Using LDA in SIESTA, the density of states near the Fermi level and maximum atomic spin moment were calculated for 9 point defects in crystals that contain sulfur, and the results are tabulated below. Structures come from an earlier relaxation with PBE+D3(BJ).

```
crystal,crystal structure,defect,DOS within 0.4 eV of the Fermi level (states/eV per atom),max. spin moment of an atom (μB)
VWTe2S2,P-6m2,12.5% Sb,0.5,0.00
VWSe2S2,P3m1,"Bi-doped, cell of 24 atoms",0.6,0.49
V2TeSeS2,P3m1,12.5% Sc,0.8,0.80
VWS4,Amm2,"V-on-W antisite, −3% biaxial strain in the (10-10) plane, cell of 24 atoms",0.5,0.07
VMoS4,P-6m2,"Fe-doped, cell of 24 atoms",0.2,0.00
VSbS4,P-6m2,"Ti-doped, cell of 24 atoms",0.6,0.66
ZrVS4,P-6m2,"Cl-doped, +1% biaxial strain in the (0001) plane, cell of 24 atoms",0.6,0.55
TaMoS4,P-3m1,"Cr-doped, cell of 36 atoms",0.3,0.05
VMoSe3S,P3m1,"V-on-Mo antisite, cell of 24 atoms",0.5,0.70
```

Of the entries, 3 contain selenium. Their mean maximum atomic spin moment is 0.66 μB, compared with 0.22 μB for the others. The density of states near the Fermi level and the maximum atomic spin moment broadly move together: crystals with a higher density of states near the Fermi level generally have a larger maximum atomic spin moment. Compare Bi-doped VWSe2S2 with the V-on-Mo antisite in VMoSe3S: the density of states near the Fermi level is 0.6 states/eV per atom against 0.5 states/eV per atom, so higher for Bi-doped VWSe2S2, while the maximum atomic spin moment of Bi-doped VWSe2S2 is smaller, 0.49 μB against 0.70 μB.